# Crystals of space group C2/c that contain oxygen: maximum atomic spin moments

Here we compare maximum atomic spin moments for 9 crystals of space group C2/c that contain oxygen. The values come from calculations with r2SCAN, run in VASP. Before these calculations, the crystal structures had been relaxed with another method, PBE+U. Unlike the other values, the mean atomic mass is not computed. It is read off the formula.

| crystal | mean atomic mass (u) | max. spin moment of an atom (μB) |
|---|---|---|
| LiNiSn2O6 | 39.9 | 1.06 |
| Zr2Ni3O8 | 37.4 | 1.38 |
| ScVBi2O6 | 61.0 | 1.82 |
| Na4TiCrO6 | 24.0 | 2.09 |
| SrCrGeO5 | 36.5 | 2.21 |
| CoAgAuO2 | 79.2 | 2.61 |
| MnSnAs2O8 | 37.6 | 2.87 |
| CaFeSi2O6 | 24.8 | 3.67 |
| Rb2Mn3O4 | 44.4 | 4.38 |

Knowing the mean atomic mass of a crystal here does not help predict its maximum atomic spin moment. By mean atomic mass, Zr2Ni3O8 and MnSnAs2O8 are almost equal (37.4 u and 37.6 u). By maximum atomic spin moment, they are not: 1.38 μB against 2.87 μB.